Worked example: defect formation energy and density of states near the Fermi level of point defects in crystals that contain titanium

Here we look at 9 point defects in crystals that contain titanium. Their defect formation energy and density of states near the Fermi level were calculated with PBEsol, using Quantum ESPRESSO 7.5, and are collected in the table.

```json
[
  {"crystal": "ZrTi3Si8", "crystal structure": "C222", "defect": "Ti vacancy (10-fold site), cell of 35 atoms", "defect formation energy (eV)": 4.14, "DOS within 0.4 eV of the Fermi level (states/eV per atom)": 0.407},
  {"crystal": "Hf2TiSi6", "crystal structure": "C222", "defect": "Si-on-Ti antisite, cell of 36 atoms", "defect formation energy (eV)": 3.44, "DOS within 0.4 eV of the Fermi level (states/eV per atom)": 0.356},
  {"crystal": "TiN", "crystal structure": "NiAs type", "defect": "N vacancy, cell of 47 atoms", "defect formation energy (eV)": 2.70, "DOS within 0.4 eV of the Fermi level (states/eV per atom)": 0.381},
  {"crystal": "Ti2CO", "crystal structure": "R-3m", "defect": "N interstitial, cell of 29 atoms", "defect formation energy (eV)": 1.51, "DOS within 0.4 eV of the Fermi level (states/eV per atom)": 0.336},
  {"crystal": "Ti2Ta3C5", "crystal structure": "C2/m", "defect": "C vacancy (site 3 of 3), cell of 29 atoms", "defect formation energy (eV)": 0.69, "DOS within 0.4 eV of the Fermi level (states/eV per atom)": 0.299},
  {"crystal": "TiTaNbN3", "crystal structure": "P-6", "defect": "Ta-on-Ti antisite, cell of 36 atoms", "defect formation energy (eV)": 0.30, "DOS within 0.4 eV of the Fermi level (states/eV per atom)": 0.212},
  {"crystal": "ZrTi2N3", "crystal structure": "P-3m1", "defect": "Zr-on-Ti antisite, cell of 24 atoms", "defect formation energy (eV)": 0.25, "DOS within 0.4 eV of the Fermi level (states/eV per atom)": 0.357},
  {"crystal": "Zr2Ti2CN3", "crystal structure": "R3m", "defect": "Zr-on-Ti antisite (next to 3 C and 3 N), cell of 32 atoms", "defect formation energy (eV)": 0.17, "DOS within 0.4 eV of the Fermi level (states/eV per atom)": 0.324},
  {"crystal": "Ti2TaNbC4", "crystal structure": "R3m", "defect": "Ti-on-Nb antisite, cell of 32 atoms", "defect formation energy (eV)": -0.76, "DOS within 0.4 eV of the Fermi level (states/eV per atom)": 0.287}
]
```

Of the crystals in the table, the Ti vacancy in ZrTi3Si8 has the highest density of states near the Fermi level, 0.407 states/eV per atom, and the Ta-on-Ti antisite in TiTaNbN3 the lowest, 0.212 states/eV per atom. As a rule, the defect formation energy and the density of states near the Fermi level rise together here, although the rule need not hold for every pair. Check the N interstitial in Ti2CO and the Zr-on-Ti antisite in ZrTi2N3 for yourself. The N interstitial in Ti2CO has the higher defect formation energy (1.51 eV, against 0.25 eV for the Zr-on-Ti antisite in ZrTi2N3), yet its density of states near the Fermi level (0.336 states/eV per atom) is lower than that of the Zr-on-Ti antisite in ZrTi2N3 (0.357 states/eV per atom). All defects here are neutral. Their energies refer to atoms exchanged with the pure elements.